**Band gap on the k-point mesh and formation energy across crystals that contain oxygen**

We calculate the band gap on the k-point mesh and formation energy of 11 crystals that contain oxygen with PBE+U, running VASP 6.6.1, and collect the results in this table. A gap below 0.1 eV counts as zero.

| crystal | structure | gap on the k-point mesh (eV) | formation energy (eV/atom) |
|---|---|---|---|
| Na2CrO2F | P-3m1 | 3.12 | -2.47 |
| LiLa4CrO8 | Cmmm | 1.95 | -3.40 |
| TaVSb2O8 | P-1 | 1.62 | -2.37 |
| FeAgS2O8 | C2/m | 1.40 | -1.67 |
| Fe4Sb2O9 | Cc | 0.81 | -1.72 |
| V2Mn2Co2O9 | P-3c1 | 0.79 | -2.00 |
| VAg7O6 | R3 | 0.30 | -0.72 |
| CoNi6O8 | I4/mmm | 0.00 | -1.21 |
| Ba2MnTl2O6 | I4/mmm | 0.00 | -1.99 |
| Mn2FeAg3O6 | P-3m1 | 0.00 | -1.34 |
| TbMn4Co3O12 | Im-3 | 0.00 | -1.95 |

For the 4 crystals that contain manganese, the band gap on the k-point mesh averages 0.20 eV, compared with 1.31 eV for the rest. A higher formation energy generally goes with a smaller band gap on the k-point mesh in this table. Compare FeAgS2O8 with Ba2MnTl2O6: FeAgS2O8 has a higher formation energy (-1.67 eV/atom against -1.99 eV/atom), and still its band gap on the k-point mesh is larger (1.40 eV against 0.00 eV).